The table below lists the density of states near the Fermi level, mean nearest-neighbour distance and density of 16 crystals of space group Pmm2. All values were calculated with PBE in CP2K.

| crystal | DOS within 0.2 eV of the Fermi level (states/eV per atom) | mean nearest-neighbour distance (Å) | density (g/cm³) |
|---|---|---|---|
| TaMoSnC | 0.514 | 2.220 | 9.12 |
| NbCrSiC | 0.715 | 2.222 | 6.18 |
| AlGaB2As4 | 0.317 | 2.290 | 4.52 |
| NbWSiC | 0.449 | 2.318 | 9.58 |
| NbMoSiC | 0.483 | 2.319 | 6.90 |
| Cu3AsP | 0.508 | 2.340 | 5.92 |
| ZrW3Si4 | 0.464 | 2.547 | 9.89 |
| Lu2Ga2SbAsP2 | 0.162 | 2.552 | 5.51 |
| TiVW2Si4 | 0.560 | 2.553 | 8.24 |
| Al3Ru2W3 | 0.455 | 2.645 | 11.63 |
| ZrTaSi2 | 0.526 | 2.667 | 8.04 |
| Cu2AgAu | 0.296 | 2.738 | 11.77 |
| PtIrWMo | 0.507 | 2.752 | 18.20 |
| KYPt2Bi2 | 0.312 | 2.900 | 9.85 |
| Ag5AuSn2 | 0.297 | 2.974 | 10.33 |
| ScHf2Nb | 0.940 | 3.061 | 9.46 |

Sorting by density of states near the Fermi level does not put the density values into any recognisable order. TaMoSnC and PtIrWMo sit almost level in density of states near the Fermi level (0.514 states/eV per atom and 0.507 states/eV per atom), while their density values, 9.12 g/cm³ and 18.20 g/cm³, are well apart. Averaged over the 4 crystals that contain niobium, the density of states near the Fermi level is 0.647 states/eV per atom, and over the remaining ones it is 0.410 states/eV per atom. The densities here are likely to be slightly too low, since PBE usually gives volumes slightly larger than measured.